### Table: surface energy, work function and density of states near the Fermi level of films that contain aluminium

We look at 7 films that contain aluminium. Their surface energy, work function and density of states near the Fermi level were calculated with r2SCAN. The code was the unnamed code.

```
crystal         crystal structure    film  surface energy (J/m²)  work function (eV)  DOS within 0.2 eV of the Fermi level (states/eV per atom)
Al3Ru4Mo(100)              I4/mmm   8.5 Å                   2.63                 4.9                                                       0.66
Al5W(10-10)                P6_322   4.3 Å                   2.10                 4.6                                                       0.62
Al2RhRu(110)               P4/mmm   8.4 Å                   2.38                 4.7                                                       0.48
Al5Ni2Cu3(010)                 Cm   4.0 Å                   1.64                 4.6                                                       0.47
Al4CuPt(11-20)               R-3m   8.2 Å                   1.48                 4.5                                                       0.39
Al2Cu2Pt(001)                C2/m  17.8 Å                   1.64                 3.8                                                       0.28
AlCu(100)                    C2/m  10.9 Å                   1.71                 4.1                                                       0.27
```

- Sort the crystals by density of states near the Fermi level. The work function then mostly rises along the list. So a higher density of states near the Fermi level tends to go with a larger work function.
- Al5W(10-10) and Al2RhRu(110) are one exception. The density of states near the Fermi level of Al5W(10-10) is higher (0.62 states/eV per atom against 0.48 states/eV per atom). But its work function is smaller (4.6 eV against 4.7 eV).
- The largest work function in the table belongs to Al3Ru4Mo(100). The smallest belongs to Al2Cu2Pt(001).